Calculations with PBEsol in GPAW gave the band gap, lattice parameter b and volume per atom of 9 crystals of space group P2/m that contain germanium shown in the table.

```
crystal,band gap (eV),b (Å),volume per atom (Å³)
ZrTiGe2,0.00,3.759,17.1
ZrHfTi2Ge4,0.00,3.801,17.0
Ge5C,0.00,3.753,18.9
Ge5Sn,0.00,4.123,24.8
Ti4Si3Ge,0.00,3.617,14.6
ZrTiGe2O8,1.25,2.977,10.5
Ti3GeO8,1.59,2.926,10.2
Hf2GeSnO8,1.89,3.133,11.7
ZrHf2GeO8,2.47,3.155,11.8
```

The largest value of lattice parameter b belongs to Ge5Sn (4.123 Å), the smallest to Ti3GeO8 (2.926 Å). Lattice parameter b and volume per atom tend to rise together across the table. ZrHfTi2Ge4 departs from the tendency relative to Ge5C: lattice parameter b 3.801 Å against 3.753 Å, volume per atom 17.0 Å³ against 18.9 Å³. Its volume per atom is thus smaller although its lattice parameter b is larger. Mean lattice parameter b: 3.048 Å for the 4 crystals that contain oxygen, 3.811 Å for the rest.

PBEsol band gaps are typically below measured values.